Listed here are 6 elemental crystals together with their shear modulus, Fermi velocity, elastic constant C44 and bulk modulus, each calculated with PBE+D3(BJ) in VASP.

| crystal | structure | shear modulus (GPa) | mean Fermi velocity (×10⁵ m/s) | C44 (GPa) | bulk modulus (GPa) |
|---|---|---|---|---|---|
| As | Pm-3m | 41.94 | 15.98 | 25.4 | 86 |
| In | I4/mmm | 4.46 | 14.91 | 12.9 | 42 |
| S | Pm-3m | 19.40 | 14.89 | 12.3 | 93 |
| K | fcc | 1.43 | 8.14 | 3.1 | 4 |
| Cs | fcc | 0.76 | 5.40 | 1.6 | 2 |
| Ba | fcc | 4.29 | 2.63 | 10.3 | 8 |

- As shows the highest Fermi velocity, 15.98 ×10⁵ m/s, whereas Ba shows the lowest, 2.63 ×10⁵ m/s.
- A higher elastic constant C44 generally goes together with a higher Fermi velocity in this table.
- Ba and K run against this tendency. Ba has the higher elastic constant C44 of the two (10.3 GPa against 3.1 GPa), yet its Fermi velocity is lower (2.63 ×10⁵ m/s against 8.14 ×10⁵ m/s).